We report here the minimum direct gaps of 12 crystals that contain zinc, as calculated at the HSE06 level in VASP 6.6.1. Prior to these calculations, all structures were relaxed with PBEsol. Unlike the other columns, the mean atomic mass is obtained from the formula rather than from the calculations.

```
crystal     structure  mean atomic mass (u)  minimum direct gap (eV)
ZnSiO3           Ibam                    28                    5.521
Zn2Al2O5     P6_3/mmc                    29                    3.884
ZnSiN2         Pna2_1                    30                    5.153
Zn2Al3InO8       R-3m                    32                    4.716
MgZn2CdO4        Amm2                    41                    2.282
Zn2NCl           P3m1                    45                    1.175
ZnS            P6_3mc                    49                    3.508
Zn3Be3Se5S       P3m1                    54                    3.267
Zn5PbS6          P3m1                    61                    1.811
TiZnBr6           R-3                    74                    2.207
Zn4TeSe3        P-43m                    78                    2.170
ZnHgTeSe         P3m1                   118                    0.663
```

The minimum direct gap broadly decreases as the mean atomic mass increases across the table. This tendency is not without exceptions. TiZnBr6 has a higher mean atomic mass than Zn2NCl (74 u against 45 u), yet its minimum direct gap is larger (2.207 eV against 1.175 eV).